**Crystals of three elements, with formation energy and net spin moment per atom**

We calculated the formation energy and net spin moment per atom of 13 crystals of three elements with PBE+U, using VASP. The table collects the results. The mean atomic mass is not a calculated result. It follows from the formula.

| crystal | structure | formation energy (eV/atom) | mean atomic mass (u) | net moment per atom (μB) |
|---|---|---|---|---|
| LiMnF3 | P6_322 | -3.041 | 23.8 | 0.00 |
| Gd2Ga8Co | P4/mmm | -0.462 | 84.7 | 0.00 |
| K2Fe6O7 | Pnnm | -1.480 | 35.0 | 0.00 |
| VCoF5 | C2/c | -2.816 | 29.3 | 0.14 |
| LaV2F11 | I4/mcm | -3.429 | 32.1 | 0.14 |
| Na4CrF7 | F-43m | -2.921 | 23.1 | 0.25 |
| RbNi2F5 | Imma | -2.414 | 37.2 | 0.50 |
| EuIr4P4 | P4_2/nmc | -0.477 | 116.1 | 0.79 |
| MnNi2O4 | spinel | -1.378 | 33.8 | 1.00 |
| GdAl4Co | Pmma | -0.509 | 54.0 | 1.19 |
| GdSn3Pb2 | P-42_1m | 0.234 | 154.6 | 1.26 |
| Gd3Cu11B4 | P6/mmm | -0.013 | 67.4 | 1.29 |
| Eu4Ta2O9 | P-3m1 | -3.333 | 74.2 | 1.87 |

- The formation energy ranges from -3.429 eV/atom for LaV2F11 up to 0.234 eV/atom for GdSn3Pb2.
- Crystals with a higher formation energy mostly have a higher mean atomic mass too.
- Compare MnNi2O4 and Eu4Ta2O9. The formation energy of MnNi2O4 is higher, -1.378 eV/atom against -3.333 eV/atom, but its mean atomic mass is lower: 33.8 u against 74.2 u.